Crystals that contain bromine and their calculated density, formation energy and mean nearest-neighbour distance

Below are calculated values of the density, formation energy and mean nearest-neighbour distance for 7 crystals that contain bromine, obtained with BLYP+D3 in SIESTA 5.4.2.

```
crystal       structure  density (g/cm³)  formation energy (eV/atom)  mean nearest-neighbour distance (Å)
Sr2I3Br            P3m1              4.0                       -2.38                                3.248
Ca2I3Br            P3m1              3.8                       -2.29                                3.089
CsRbMg2I3Br3      P-6m2              3.8                       -2.06                                3.059
Rb2Mg2I3Br3       P-6m2              3.7                       -2.01                                3.046
Cs2Rb2Br2O       I4/mmm              3.5                       -1.98                                3.025
Rb2K2Br2O        I4/mmm              2.8                       -2.01                                2.975
Zn2PBr              R3m              4.2                       -0.53                                2.393
```

Zn2PBr stands out with the highest formation energy, -0.53 eV/atom, whereas the lowest value, -2.38 eV/atom, is found for Sr2I3Br. The formation energy and the mean nearest-neighbour distance broadly move in opposite directions: a higher formation energy usually comes with a smaller mean nearest-neighbour distance. Cs2Rb2Br2O and Rb2K2Br2O run against this tendency. Although the formation energy of Cs2Rb2Br2O is higher, -1.98 eV/atom as against -2.01 eV/atom, its mean nearest-neighbour distance (3.025 Å) is larger than that of Rb2K2Br2O (2.975 Å). Averaged over the 4 crystals that contain iodine, the formation energy is -2.19 eV/atom, whereas the remaining crystals average -1.51 eV/atom.